Crystals of three elements: elastic constant C12, minimum optical phonon frequency and Debye temperature

The following table covers 8 crystals of three elements. The elastic constant C12, minimum optical phonon frequency and Debye temperature given there were calculated in VASP with PBE.

| crystal | C12 (GPa) | min. optical phonon at Γ (cm⁻¹) | elastic Debye temperature (K) |
|---|---|---|---|
| LiZnP (half-Heusler) | 33 | 223.20 | 491.27 |
| Sc3GaN4 (P-43m) | 125 | 197.07 | 482.28 |
| ZnSiN2 (P3m1) | 113 | 164.09 | 662.83 |
| InAlSb2 (P-4m2) | 18 | 50.83 | 228.43 |
| KSbS2 (R-3m) | 21 | 40.29 | 289.41 |
| In5Sb4As (I-4m2) | 18 | 35.20 | 195.11 |
| CaTaO3 (cubic perovskite) | 86 | −83.13 | 417.59 |
| V2Pb2O7 (Fd-3m) | 107 | −336.95 | 444.20 |

Of the crystals in the table, 3 contain antimony. Their mean elastic constant C12 is 19 GPa, while that of the others is 93 GPa. There is a general tendency for the Debye temperature to be higher where the elastic constant C12 is higher. An exception can be seen in V2Pb2O7, whose elastic constant C12 (107 GPa) is higher than that of LiZnP (33 GPa), while its Debye temperature (444.20 K) is lower than that of LiZnP (491.27 K). For the phonon frequencies in the table, a minus sign marks an imaginary frequency. A structure with such a frequency is not stable as it stands.